# Calculated entropy at 298 K, Grüneisen parameter and mean nearest-neighbour distance for crystals that contain tellurium

The table lists 11 crystals that contain tellurium with their entropy at 298 K, Grüneisen parameter and mean nearest-neighbour distance. I calculated all values with PBEsol in Quantum ESPRESSO.

| crystal | structure | entropy at 298 K (J/(K·mol of atoms)) | Grüneisen parameter at 300 K | mean nearest-neighbour distance (Å) |
|---|---|---|---|---|
| Be4TeS3 | P-43m | 18 | 0.88 | 2.1606 |
| Pt4TeS3 | I-42m | 32 | 0.46 | 2.3488 |
| BeCdTeSe | Pmm2 | 35 | 0.82 | 2.4245 |
| AlCuTe2 | I-42d | 37 | 0.82 | 2.5786 |
| Ca2TeSe | P4/mmm | 39 | 1.60 | 3.0484 |
| GeTe | R3m | 44 | 1.15 | 2.8300 |
| ZnHg3Te4 | P-43m | 50 | 0.68 | 2.7154 |
| BaTe | rock salt | 50 | 1.47 | 3.4746 |
| RbKTe | half-Heusler | 52 | 1.30 | 3.5761 |
| Pb4TeSe3 | Pm-3m | 53 | 2.76 | 3.0958 |
| HgTe | zinc blende | 53 | 0.56 | 2.8200 |

For mean nearest-neighbour distance, the range runs from 2.1606 Å for Be4TeS3 up to 3.5761 Å for RbKTe. The entropy at 298 K and the mean nearest-neighbour distance tend to rise together in this table. Compare HgTe with BaTe: HgTe has the higher entropy at 298 K (53 J/(K·mol of atoms) versus 50 J/(K·mol of atoms)), but a mean nearest-neighbour distance (2.8200 Å) that is smaller than that of BaTe (3.4746 Å). The entropy at 298 K hardly differs between RbKTe (52 J/(K·mol of atoms)) and HgTe (53 J/(K·mol of atoms)), while the mean nearest-neighbour distance does, at 3.5761 Å against 2.8200 Å.